The minimum direct gaps given here for 7 crystals that contain bismuth are results of MS2 calculations run in VASP. Before these calculations, the structures were relaxed with r2SCAN. The mean atomic mass follows from the chemical formula alone.

| crystal | structure | minimum direct gap (eV) | mean atomic mass (u) |
|---|---|---|---|
| BiPO4 | Cmcm | 4.3 | 51 |
| AlBiO3 | R3c | 3.0 | 57 |
| CaBiO3 | P2_1/c | 1.4 | 59 |
| Ga2BiSe4 | P4/nnc | 2.3 | 95 |
| Bi4TeSeO4 | Cmmm | 1.0 | 111 |
| BiSbO3 | R-3 | 2.6 | 76 |
| SrBiO3 | P2_1/c | 1.3 | 69 |

Of all entries, BiPO4 has the largest minimum direct gap (4.3 eV) and Bi4TeSeO4 the smallest minimum direct gap (1.0 eV). A higher mean atomic mass mostly goes with a smaller minimum direct gap in this table.

The tendency does not hold for Ga2BiSe4 and SrBiO3. Although Ga2BiSe4 has a higher mean atomic mass, 95 u against 69 u, its minimum direct gap of 2.3 eV is larger than the 1.3 eV of SrBiO3. Another exception concerns BiSbO3 and CaBiO3. The mean atomic mass of BiSbO3 is higher (76 u against 59 u), but its minimum direct gap is larger (2.6 eV against 1.4 eV for CaBiO3).